## Exercise on crystals that contain rubidium: shear modulus and elastic constant C12

Using UPET at the PET-OMat-S level, we computed the shear modulus and elastic constant C12 of 8 crystals that contain rubidium. The table collects these results.

| crystal | shear modulus (GPa) | C12 (GPa) |
|---|---|---|
| Rb2WBr6 (Fm-3m) | 4.3 | 7 |
| Cs2Rb2PCl (R-3m) | 4.8 | 8 |
| Rb2TaCl6 (Fm-3m) | 5.5 | 10 |
| Rb4CuPBr3 (P-6m2) | 5.3 | 11 |
| RbCdBr3 (cubic perovskite) | 10.2 | 15 |
| Rb5Cd2As3 (I4/mmm) | 10.4 | 17 |
| RbGa6Au4 (P-6m2) | 22.4 | 47 |
| RbRu2O6 (Fd-3m) | 74.2 | 72 |

- No crystal in the table exceeds RbRu2O6 in shear modulus (74.2 GPa), and none falls below Rb2WBr6 (4.3 GPa).
- Compare the elastic constant C12 with the shear modulus: where one is higher, the other is usually higher too.
- A counterexample is found in Rb4CuPBr3 and Rb2TaCl6: 11 GPa against 10 GPa in elastic constant C12, so Rb4CuPBr3 has the higher elastic constant C12, but 5.3 GPa against 5.5 GPa in shear modulus, so its shear modulus is lower.